For 14 crystals that contain magnesium, the minimum direct gaps given below were obtained from r2SCAN+D3(BJ) calculations performed in VASP 6.6.1. Before these calculations, all structures were relaxed with PBEsol. The mean atomic mass is not a result of the calculations but follows directly from the chemical formula.

```
crystal     structure  minimum direct gap (eV)  mean atomic mass (u)
MgCd3O4          Amm2                      0.7                    53
MgZnCd2S4        P3m1                      2.2                    55
MgAlGaO4          R3m                      3.6                    26
MgZnTe2            Cm                      2.1                    86
MgZnO2           P3m1                      2.3                    30
Mg2Zn3O5         Imm2                      2.1                    32
Mg4AsNCl2       I-4m2                      2.0                    32
MgCdTe2          P3m1                      1.9                    98
MgZn2SeS2       I-4m2                      2.6                    50
MgTe           P6_3mc                      3.2                    76
Mg2SiGeO6          R3                      5.6                    25
Mg6ZnS7          R-3m                      2.8                    31
Mg2Pb3SeS4       Imm2                      1.4                    88
MgZnO2           R-3m                      3.7                    30
```

Mg2SiGeO6 has the largest minimum direct gap in the table (5.6 eV), and MgCd3O4 the smallest minimum direct gap (0.7 eV). A larger minimum direct gap generally goes with a lower mean atomic mass in this set. The tendency does not hold for MgTe relative to Mg2Zn3O5: with 3.2 eV against 2.1 eV, MgTe has the larger minimum direct gap, but its mean atomic mass of 76 u is higher than that of Mg2Zn3O5, 32 u. A mean minimum direct gap of 1.6 eV is found for the 3 crystals that contain cadmium, against 2.9 eV for the rest.